For 7 crystals that contain lead, I calculated the mean nearest-neighbour distance, formation energy and density with PET-OMAD-S as implemented in UPET 0.3.1. The results are collected in the following table.

```
crystal,structure,mean nearest-neighbour distance (Å),formation energy (eV/atom),density (g/cm³)
Ga4Sn3Pb,I-42m,2.8302,0.0758,7.5
Sr3PbSe4,Pm-3m,3.0884,-1.6981,5.5
HfGe2Pb,P-4m2,2.6580,0.4129,7.4
CsPbBr3,I4/mcm,3.1039,-1.4083,4.9
La2AlPtPb2,Imm2,2.8715,-0.5493,9.3
SiGe2Pb,F-43m,2.5002,0.2323,6.1
CsPbBr3,Pnma,3.0881,-1.4146,5.3
```

HfGe2Pb has the highest formation energy in the table, at 0.4129 eV/atom, while the lowest formation energy, −1.6981 eV/atom, belongs to Sr3PbSe4. Crystals with a higher formation energy tend to have a smaller mean nearest-neighbour distance, although the trend is not without exceptions. This does not hold for HfGe2Pb and SiGe2Pb. Although the formation energy of HfGe2Pb is higher (0.4129 eV/atom compared with 0.2323 eV/atom), its mean nearest-neighbour distance of 2.6580 Å is larger than the 2.5002 Å of SiGe2Pb.